**Calculated static permittivity and maximum zone-centre phonon frequency without LO shift for crystals that contain oxygen**

Take 14 crystals that contain oxygen. Their static permittivity and maximum zone-centre phonon frequency without LO shift were worked out with PBEsol in VASP 6.6.1, and that is what the table shows.

```
crystal    structure  static relative permittivity  max. phonon at Γ, no LO shift (cm⁻¹)
Ga2O3            R3m                         20.57                                692.12
Sr2CuBrO2       R-3m                          7.79                                644.73
Li8GeO6          R-3                         11.02                                652.87
MgO            Pm-3n                          4.59                                686.15
K2TaPO6        Fm-3m                         36.10                                875.55
NaSbO3        P4/mbm                         16.90                                791.28
ZrSi2SnO8      I-4m2                         12.13                                991.05
Sc2GaInO6         R3                         17.44                                633.35
Al6WO12          R-3                         19.93                                880.14
Li2CdSiO4       C2/m                         12.76                                680.19
KO          P6_3/mmc                          9.34                                807.71
GaBiSeO6        P312                         26.16                                669.11
Nb2O5           C2/m                         29.10                                953.42
KAlMo2O8       P-3m1                          7.03                                994.75
```

In this table the maximum zone-centre phonon frequency without LO shift and the static permittivity don't show any clear relation to each other.